Each row is one of 10 films with (100) faces. The columns hold net spin moment per atom, mean nearest-neighbour distance and work function. The values come from PBE calculations run in VASP.

| crystal | crystal structure | film | net moment per atom (μB) | mean nearest-neighbour distance (Å) | work function (eV) |
|---|---|---|---|---|---|
| Al2CoCuRu2(100) | Cmmm | 6.2 Å | 0.3 | 2.5078 | 4.69 |
| TaCrO4(100) | Cmmm | 13.0 Å | 0.5 | 1.9247 | 5.00 |
| YFe2B2(100) | I4/mmm | 5.4 Å | 0.5 | 2.1042 | 4.06 |
| Na2Fe2SnAs(100) | – | 8 Å, Sn at the surface | 0.6 | 2.5770 | 3.51 |
| VMnO4(100) | – | 10 Å, O at the surface | 0.7 | 1.8514 | 6.45 |
| CrO2(100) | P4_2/mnm | 4.4 Å | 0.7 | 1.7965 | 5.89 |
| CrTeC(100) | Pmn2_1 | 8.5 Å | 0.7 | 2.0143 | 4.46 |
| Fe2Ni3(100) | C2/m | 7.2 Å | 1.5 | 2.4343 | 4.51 |
| FeCoNi(100) | I4mm | 6.2 Å | 1.8 | 2.4037 | 4.34 |
| MnFeNi2(100) | I-4m2 | 7.1 Å | 1.9 | 2.4554 | 4.32 |

The work function ranges from 3.51 eV for Na2Fe2SnAs(100) to 6.45 eV for VMnO4(100). Where the work function is larger, the mean nearest-neighbour distance is usually smaller. Al2CoCuRu2(100) and YFe2B2(100) run against this tendency. The work function of Al2CoCuRu2(100) is larger, at 4.69 eV against 4.06 eV. Yet its mean nearest-neighbour distance is larger, at 2.5078 Å against 2.1042 Å. CrTeC(100) and Fe2Ni3(100) have nearly the same work function, 4.46 eV and 4.51 eV. Their mean nearest-neighbour distances differ clearly, at 2.0143 Å and 2.4343 Å.